### Computed lattice parameter b, maximum zone-centre phonon frequency without LO shift and minimum optical phonon frequency of crystals of space group Ibam

The table lists the lattice parameter b, maximum zone-centre phonon frequency without LO shift and minimum optical phonon frequency of 9 crystals of space group Ibam, calculated at the PBE level with the unnamed plane-wave code.

```
crystal      b (Å)  max. phonon at Γ, no LO shift (cm⁻¹)  min. optical phonon at Γ (cm⁻¹)
K2PbAs2     13.540                                182.74                             26.2
K2NaInAs2   15.524                                196.74                             65.6
K2NaGaAs2   15.044                                214.49                             69.5
K2GeAs2     13.506                                256.39                             60.7
K2NaAlAs2   15.109                                314.47                             73.9
NaAlHg2As2  11.510                                319.03                            −80.6
K2TiAs2     13.489                                359.74                             56.5
Lu2Fe3Si5   11.690                                439.18                             68.5
Lu2Ru3Si5   12.129                                459.42                            −65.1
```

The largest lattice parameter b in the table, 15.524 Å, belongs to K2NaInAs2, and the smallest, 11.510 Å, to NaAlHg2As2. With some exceptions, the crystals with a higher maximum zone-centre phonon frequency without LO shift show a smaller lattice parameter b. A counterexample is given by K2NaAlAs2 and K2PbAs2. With a maximum zone-centre phonon frequency without LO shift of 314.47 cm⁻¹, K2NaAlAs2 exceeds K2PbAs2 (182.74 cm⁻¹) in this respect, but its lattice parameter b, 15.109 Å, is larger than the 13.540 Å found for K2PbAs2. A similar maximum zone-centre phonon frequency without LO shift does not imply a similar lattice parameter b, as the case of K2NaAlAs2 (314.47 cm⁻¹, 15.109 Å) and NaAlHg2As2 (319.03 cm⁻¹, 11.510 Å) shows. Negative entries in the table of phonon frequencies correspond to imaginary frequencies. Their presence shows that the structure, as given, is unstable. The present calculations do not address whether each of these crystals can be prepared, and certain of them are purely hypothetical.